Point defects in crystals that contain sulfur: maximum atomic spin moment and defect formation energy

Calculations with PBE+D3(BJ) in VASP gave the maximum atomic spin moment and defect formation energy shown here for 6 point defects in crystals that contain sulfur.

```
crystal     crystal structure                                       defect  max. spin moment of an atom (μB)  defect formation energy (eV)
VMoTe2S2                 P3m1  Te vacancy (next to 3 Mo), cell of 23 atoms                             0.702                          2.38
VWS4                    P-6m2            S-on-W antisite, cell of 24 atoms                             0.680                          5.70
TiSn3Se4S4               P3m1   Se vacancy (site 3 of 4), cell of 47 atoms                             0.523                          2.03
V2W2Te3S5                  Cm    S vacancy (site 2 of 5), cell of 23 atoms                             0.488                          3.61
VMoTe3S                  P3m1           Mo-on-V antisite, cell of 24 atoms                             0.432                          0.34
VCrS4                   P-6m2           Cr-on-V antisite, cell of 24 atoms                             0.241                          0.50
```

Of all entries, the S-on-W antisite in VWS4 has the highest defect formation energy, 5.70 eV, and the Mo-on-V antisite in VMoTe3S the lowest defect formation energy, 0.34 eV. Where the maximum atomic spin moment is larger, the defect formation energy is mostly higher as well. An exception is the Te vacancy in VMoTe2S2: its maximum atomic spin moment is larger than that of the S-on-W antisite in VWS4 (0.702 μB against 0.680 μB), but its defect formation energy is lower (2.38 eV against 5.70 eV). Neutral defects only. The reference for exchanged atoms is the pure elements.